Each row of the table is one of 11 oxygen vacancies, and the columns give the outward shift of the neighbours and maximum shift of a host atom. These values were obtained by calculation with PET-OMat-S in UPET 0.3.1.

```
crystal,crystal structure,defect,mean outward shift of neighbours (Å),max. shift of a host atom (Å)
AlPO4,I-4,"O vacancy, −1% biaxial strain in the (001) plane, cell of 47 atoms",-0.30,0.689
VIr2RuO8,Cmm2,"O vacancy (site 3 of 4), cell of 23 atoms",-0.11,0.162
MgGeO3,Cmcm,"O vacancy (2-fold site), cell of 29 atoms",-0.11,0.285
Al3GaO6,R3,"O vacancy (site 1 of 2), cell of 39 atoms",-0.07,0.549
Zr3HfO8,Amm2,"O vacancy (site 5 of 6), cell of 23 atoms",-0.06,0.099
CoPt3O6,Cmmm,"O vacancy (4-fold site), cell of 29 atoms",-0.02,0.190
MgO,rock salt,"O vacancy, cell of 53 atoms",0.00,0.011
BaSr2Ti3O9,P4/mmm,"O vacancy (site 4 of 4), cell of 29 atoms",0.09,0.191
Ta2O5,C2/m,"O vacancy (site 3 of 3), cell of 27 atoms",0.20,0.293
TaNbV2O8,Cmm2,"O vacancy (site 1 of 4), cell of 23 atoms",0.23,0.339
ZrTi3O8,Cm,"O vacancy (site 5 of 8), cell of 35 atoms",0.24,0.454
```

For outward shift of the neighbours, the table runs from -0.30 Å for the O vacancy in AlPO4 up to 0.24 Å for the O vacancy in ZrTi3O8. Knowing the outward shift of the neighbours of a crystal in this table tells you little about its maximum shift of a host atom.